Calculations with the unnamed plane-wave code at the PBEsol level furnish the band gap, formation energy, lattice parameter c and density of the 7 crystals of space group P1 that contain nitrogen collected in the following table.

```
crystal        band gap (eV)  formation energy (eV/atom)   c (Å)  density (g/cm³)
Al2GaInSbN3              0.0                     -0.3461  7.0523            5.403
Al2Ga3InAs2N4            1.2                     -0.4732  6.0350            5.488
YSc2In2N5                1.4                     -1.0831  7.3408            6.429
B3PC6N2                  1.6                      0.0122  5.3216            3.428
Al2GaInN4                1.6                     -0.8316  6.4677            5.179
Ti3GeN4O2                2.2                     -1.5289  5.8136            3.194
MgZn3Si4N8               3.4                     -0.9947  6.2904            4.460
```

The lattice parameter c is largest for YSc2In2N5, with 7.3408 Å, and smallest for B3PC6N2, with 5.3216 Å. Taken as a whole, the table shows the density increasing with the lattice parameter c, albeit not in every case. Compare Al2GaInN4 with Al2Ga3InAs2N4: the lattice parameter c is larger for Al2GaInN4 (6.4677 Å, against 6.0350 Å), whereas the density is lower (5.179 g/cm³, against 5.488 g/cm³). The 4 crystals that contain indium have a mean lattice parameter c of 6.7240 Å, the remainder one of 5.8085 Å.